## Calculated minimum optical phonon frequency, effective electron mass and maximum zone-centre phonon frequency without LO shift of crystals that contain magnesium

This table lists the minimum optical phonon frequency, effective electron mass and maximum zone-centre phonon frequency without LO shift of 10 crystals that contain magnesium, calculated with r2SCAN+D4 in the unnamed plane-wave code.

```
crystal               min. optical phonon at Γ (cm⁻¹)  electron mass (mₑ)  max. phonon at Γ, no LO shift (cm⁻¹)
MgO (wurtzite)                                    199                0.37                                542.35
Ca2MgO3 (P-3m1)                                   168                0.68                                574.45
Mg2ZnO3 (P-3m1)                                   144                0.34                                640.00
LiMg2InS4 (I-42m)                                 107                0.34                                375.87
MgGaInO4 (Imma)                                    98                0.29                                653.42
KMg2InS4 (I-42m)                                   90                0.28                                340.30
MgAlGaSe4 (I-4)                                    84                0.24                                369.63
Mg3Zn2CdSe3S3 (P31m)                               65                0.18                                347.46
Mg2InAgS4 (I-42m)                                  58                0.24                                351.28
MgZnCd2S4 (Pm)                                     42                0.21                                344.10
```

At 0.68 mₑ, the effective electron mass of Ca2MgO3 is the largest effective electron mass here. The smallest effective electron mass is that of Mg3Zn2CdSe3S3, at 0.18 mₑ. The effective electron mass and the minimum optical phonon frequency mostly move together, so a larger effective electron mass usually means a higher minimum optical phonon frequency. Ca2MgO3 and MgO go against the trend. With 0.68 mₑ against 0.37 mₑ, Ca2MgO3 has the larger effective electron mass, yet its minimum optical phonon frequency of 168 cm⁻¹ is lower than the 199 cm⁻¹ of MgO. For the 4 crystals that contain oxygen, the mean effective electron mass comes to 0.42 mₑ. The remaining crystals average 0.25 mₑ.